Consider the following 11 crystals of space group I4/mcm. Their minimum direct gaps were calculated using GPAW at the HSE06@PBE level, and the results are given in the table. It should be borne in mind that the atomic positions and cell shapes come from a prior relaxation with r2SCAN. The mean atomic mass listed here is fixed by the formula and is not part of the computed data.

```
crystal  minimum direct gap (eV)  mean atomic mass (u)
CdPbTe2                    0.804                 143.7
CaPbO3                     0.960                  59.1
GaTlSe2                    0.962                 108.0
InTlSe2                    1.123                 119.3
GaTlS2                     1.248                  84.6
InTlS2                     1.420                  95.8
KSn2I5                     2.286                 113.9
CsInS2                     3.125                  78.0
RbInS2                     3.164                  66.1
KBrF4                      5.052                  32.5
SrZrO3                     5.616                  45.4
```

As a general tendency, where the mean atomic mass is higher, the minimum direct gap is smaller. This does not hold for every pair. Although the mean atomic mass of KSn2I5 (113.9 u) is higher than that of CaPbO3 (59.1 u), the minimum direct gap of KSn2I5 is larger: 2.286 eV against 0.960 eV.